For this report, the band gap, mean nearest-neighbour distance and electronic permittivity of 9 crystals that contain oxygen were calculated with r2SCAN using the unnamed plane-wave code, and the results are collected in the following table.

| crystal | structure | band gap (eV) | mean nearest-neighbour distance (Å) | electronic relative permittivity |
|---|---|---|---|---|
| Bi2SO2 | Pnnm | 1.2 | 2.37 | 9.2 |
| Sr2HfSnO6 | Fm-3m | 4.9 | 2.21 | 3.9 |
| Sr2SnO4 | Cmce | 3.7 | 2.15 | 3.6 |
| Ba4Ta2O9 | P6_3/m | 4.6 | 2.15 | 3.6 |
| SnO2 | P4_2/nmc | 1.7 | 2.02 | 4.7 |
| La4C4SO3 | Cm | 2.9 | 2.02 | 4.6 |
| YVO4 | I4_1/a | 3.2 | 1.83 | 4.6 |
| ThSiO4 | I4_1/amd | 5.6 | 1.76 | 3.5 |
| SiO2 | C222_1 | 6.3 | 1.61 | 2.2 |

The electronic permittivity and the band gap appear to be inversely linked, since a higher electronic permittivity generally comes with a smaller band gap in this set. One exception can be seen when comparing Sr2HfSnO6 with Sr2SnO4. Although Sr2HfSnO6 has the higher electronic permittivity (3.9 against 3.6), its band gap of 4.9 eV is larger than that of Sr2SnO4, which is 3.7 eV.